Crystals of space group P-43m: mean nearest-neighbour distance and band gap

Calculations with LDA, carried out in SIESTA, provide the mean nearest-neighbour distance and band gap of the 11 crystals of space group P-43m listed in the table below. The mean atomic mass listed in the table is not a result of the calculations but follows directly from the chemical formula. It is generally the case that LDA yields band gaps smaller than those obtained by measurement.

| crystal | mean nearest-neighbour distance (Å) | mean atomic mass (u) | band gap (eV) |
|---|---|---|---|
| Si4GeC3 | 1.9849 | 27.63 | 0.00 |
| CdHg3Te4 | 2.8036 | 153.07 | 0.00 |
| Ca4SiI4 | 2.9996 | 77.33 | 0.52 |
| Ti4PdPt3Sn4 | 2.6310 | 113.16 | 0.78 |
| Ti4PdPt3Ge4 | 2.5385 | 97.80 | 0.86 |
| Ti4PdPt3Si4 | 2.5043 | 82.96 | 0.87 |
| Cu4Br3Cl | 2.3183 | 66.17 | 0.98 |
| Cu4ICl3 | 2.3212 | 60.93 | 1.01 |
| Mg3CdTe4 | 2.7740 | 86.97 | 1.94 |
| Zn4SeS3 | 2.3331 | 54.58 | 2.01 |
| ScAl3N4 | 1.9187 | 22.74 | 3.17 |

The largest mean nearest-neighbour distance in the table belongs to Ca4SiI4, at 2.9996 Å, while the smallest is that of ScAl3N4, at 1.9187 Å. In most cases, a larger mean nearest-neighbour distance is accompanied by a higher mean atomic mass. The tendency does not hold for Ca4SiI4 and Ti4PdPt3Sn4. The mean nearest-neighbour distance is 2.9996 Å for Ca4SiI4 and 2.6310 Å for Ti4PdPt3Sn4, but the mean atomic mass of Ca4SiI4, 77.33 u, is lower than the 113.16 u of Ti4PdPt3Sn4. CdHg3Te4 and Mg3CdTe4 have nearly the same mean nearest-neighbour distance (2.8036 Å and 2.7740 Å), yet their mean atomic mass differs clearly (153.07 u against 86.97 u). As one element is replaced by its heavier group neighbours (Ti4PdPt3Si4 2.5043 Å, Ti4PdPt3Ge4 2.5385 Å, Ti4PdPt3Sn4 2.6310 Å), the mean nearest-neighbour distance grows steadily.